Listing of volumes per atom for crystals of space group P4/nmm

We calculate volumes per atom for 9 crystals of space group P4/nmm with PET-OMat-S, using UPET, and list them below. The mean atomic mass is not a calculated result. It follows from the formula.

<table>
<tr><th>crystal</th><th>mean atomic mass (u)</th><th>volume per atom (Å³)</th></tr>
<tr><td>TiBeCdPb2</td><td>116.7</td><td>24.2</td></tr>
<tr><td>SrAgSF</td><td>61.6</td><td>19.3</td></tr>
<tr><td>BeInP</td><td>51.6</td><td>19.1</td></tr>
<tr><td>BaZrN2</td><td>64.1</td><td>18.6</td></tr>
<tr><td>CuBiSeO</td><td>91.9</td><td>17.7</td></tr>
<tr><td>MgMnGe</td><td>50.6</td><td>16.2</td></tr>
<tr><td>TiNbCu</td><td>68.1</td><td>15.7</td></tr>
<tr><td>CuW</td><td>123.7</td><td>14.3</td></tr>
<tr><td>LiBeP</td><td>15.6</td><td>13.0</td></tr>
</table>

Of all entries, LiBeP shows the smallest volume per atom, 13.0 Å³, and TiBeCdPb2 the largest volume per atom, 24.2 Å³. Knowing the volume per atom of a crystal here says little about its mean atomic mass.